Band gaps for crystals of space group Pnma that contain oxygen

I computed band gaps for 6 crystals of space group Pnma that contain oxygen with PBE0@PBE, using GPAW. The results are in the table. The geometries come from an earlier r2SCAN relaxation. The mean atomic mass is not a calculated result. It follows from the formula.

| crystal | band gap (eV) | mean atomic mass (u) |
|---|---|---|
| MgGeO2 | 2.56 | 32 |
| CdSnO3 | 3.20 | 56 |
| InPO4 | 5.64 | 35 |
| BaO2 | 6.06 | 56 |
| SrZrO3 | 6.37 | 45 |
| GaPO4 | 6.54 | 27 |

The band gap ranges from 2.56 eV for MgGeO2 to 6.54 eV for GaPO4. There is no obvious link between the band gap and the mean atomic mass in these data.